### The lattice parameter a and density of crystals of space group P6_3mc

I used GPAW with revPBE to calculate the lattice parameter a and density for 8 crystals of space group P6_3mc. The table gives the values I obtained. The mean atomic mass in the table is not a result of my calculations. It follows directly from the formula of each crystal.

| crystal | mean atomic mass (u) | a (Å) | density (g/cm³) |
|---|---|---|---|
| ScAuGe | 105 | 4.39 | 8.973 |
| ScGaAu | 104 | 4.47 | 9.025 |
| HfC | 95 | 3.69 | 9.819 |
| ScAlAu | 90 | 4.49 | 7.830 |
| ScAuC | 85 | 3.81 | 8.937 |
| Ga3As2P | 65 | 4.04 | 4.593 |
| NaSnN | 52 | 3.38 | 4.682 |
| SiC | 20 | 3.11 | 3.121 |

I found the largest lattice parameter a for ScAlAu, at 4.49 Å, while the smallest belongs to SiC, at 3.11 Å. When I compared the lattice parameter a with the mean atomic mass, a larger lattice parameter a was most of the time linked to a higher mean atomic mass. For ScAlAu and ScAuGe, the relation is reversed. The lattice parameter a of ScAlAu is larger (4.49 Å against 4.39 Å), but its mean atomic mass is lower (90 u against 105 u). A further exception in my data is Ga3As2P compared with HfC. Although the lattice parameter a of Ga3As2P is larger (4.04 Å, against 3.69 Å for HfC), its mean atomic mass is lower, at 65 u compared with 95 u. I split the table into the 4 crystals that contain gold and the rest. The first group has a mean lattice parameter a of 4.29 Å, the second one of 3.55 Å.